The table below lists the density and Fermi velocity of 13 crystals of two elements, all calculated with TPSS in VASP 6.6.1.

| crystal | structure | density (g/cm³) | mean Fermi velocity (×10⁵ m/s) |
|---|---|---|---|
| MgAg | CsCl type | 6.040 | 12.662 |
| GeSn | P2/c | 6.798 | 10.811 |
| InAs | C2/m | 6.980 | 10.182 |
| LiAg | CsCl type | 6.231 | 10.131 |
| LaSe | rock salt | 6.394 | 6.834 |
| WMo | CsCl type | 14.820 | 6.402 |
| VMn | CsCl type | 7.593 | 5.533 |
| NiMo3 | Cu3Au type | 10.045 | 5.325 |
| MnZn3 | Cu3Au type | 7.908 | 5.023 |
| VRh3 | Cu3Au type | 11.082 | 4.864 |
| ZrTa | P4/mmm | 11.204 | 4.239 |
| TaAl3 | I4/mmm | 6.924 | 3.503 |
| NiPt2 | fluorite | 15.916 | 2.383 |

Of all the crystals here, NiPt2 has the lowest Fermi velocity, 2.383 ×10⁵ m/s, and MgAg the highest, 12.662 ×10⁵ m/s. On the whole, density goes down as Fermi velocity goes up: where the Fermi velocity is higher, the density tends to be lower. WMo and TaAl3 go against this. WMo has the higher Fermi velocity of the two (6.402 ×10⁵ m/s against 3.503 ×10⁵ m/s), yet its density is higher: 14.820 g/cm³ against 6.924 g/cm³.